### Table of degree of spin polarisation near the Fermi level and maximum atomic spin moment for crystals that contain manganese

This table covers 12 crystals that contain manganese. Its columns give the degree of spin polarisation near the Fermi level and maximum atomic spin moment. The numbers come from TPSS calculations run in VASP. Keep in mind how the structures were prepared. They were relaxed earlier with PBEsol. A calculation does not prove that a crystal can be made. Some of these crystals exist only on paper.

| crystal | degree of spin polarisation (%) | max. spin moment of an atom (μB) |
|---|---|---|
| MnAu3 (Cmmm) | 28 | 4.000 |
| MnHg2Pb2 (Fmmm) | 14 | 3.082 |
| MnHg2Sn2 (Fmmm) | 39 | 1.227 |
| MnAl5Co2AuPt (Pm) | 31 | 1.701 |
| MnCu3 (Cmmm) | 36 | 3.372 |
| Mn2Cu3 (C2/m) | 37 | 3.147 |
| MnSi (P2_13) | 64 | 1.031 |
| MnCoNiPt (Pmm2) | 26 | 3.304 |
| MnNiSb (half-Heusler) | 95 | 3.690 |
| MnFeNi6 (P4/mmm) | 40 | 3.282 |
| MnZnO2 (P3m1) | 78 | 4.404 |
| MnFeNi3Ir3 (P-4m2) | 13 | 2.806 |

The degree of spin polarisation near the Fermi level does not rise or fall in any clear way with the maximum atomic spin moment. For these crystals, the two seem unrelated. The degree of spin polarisation near the Fermi level is highest for MnNiSb. Its value is 95 %. The degree of spin polarisation near the Fermi level is lowest for MnFeNi3Ir3. Its value is 13 %.